## Crystals that contain sulfur: band gaps

Below you'll find 6 crystals that contain sulfur with their band gaps. These are calculated values. The method was vdW-DF-cx, run in SIESTA. The structures were not relaxed with the method used here. That step was done with r2SCAN+rVV10. The mean atomic mass is not a result of the calculations. It follows from the formula.

| crystal | band gap (eV) | mean atomic mass (u) |
|---|---|---|
| Mn2P2Se3S3 (R3) | 1.16 | 50.5 |
| MoS2 (R3m) | 0.91 | 53.4 |
| Mo4TeS7 (R3m) | 0.91 | 61.3 |
| Mo4Te5S3 (Cm) | 0.84 | 93.2 |
| Mo2Te3S (Cm) | 0.77 | 101.1 |
| Ge2Sn2Se3S (Pm) | 0.61 | 81.5 |

- The band gap ranges from 0.61 eV for Ge2Sn2Se3S to 1.16 eV for Mn2P2Se3S3.
- Mean atomic mass and band gap mostly move in opposite directions. Where the mean atomic mass is higher, the band gap is usually smaller.
- Mo4Te5S3 is one case that doesn't fit. Its mean atomic mass of 93.2 u is higher than the 81.5 u of Ge2Sn2Se3S. Its band gap of 0.84 eV is larger than the 0.61 eV of Ge2Sn2Se3S.